The table lists the band gaps of 10 crystals of space group Cm, calculated with HSE06 in VASP 6.6.1. The crystal structures had been relaxed beforehand with a different method, PBE+D3(BJ). The mean atomic mass follows from the chemical formula alone.

| crystal | mean atomic mass (u) | band gap (eV) |
|---|---|---|
| Bi2I5Br | 141.5 | 2.86 |
| W3SeS5 | 87.9 | 1.48 |
| W2MoSe3S3 | 88.5 | 1.41 |
| WMo2S6 | 63.1 | 1.40 |
| ScBi2SbTe3S3 | 106.4 | 0.99 |
| MoTeSe | 100.8 | 0.98 |
| In3SbSe4S2 | 84.6 | 0.95 |
| ScSbTe2Se | 100.2 | 0.71 |
| SbAsTe2Se | 106.2 | 0.22 |
| Ta2WMoS8 | 74.8 | 0.00 |

The mean atomic mass and the band gap appear unrelated across these crystals. Of all entries, Bi2I5Br has the largest band gap (2.86 eV) and Ta2WMoS8 the smallest band gap (0.00 eV).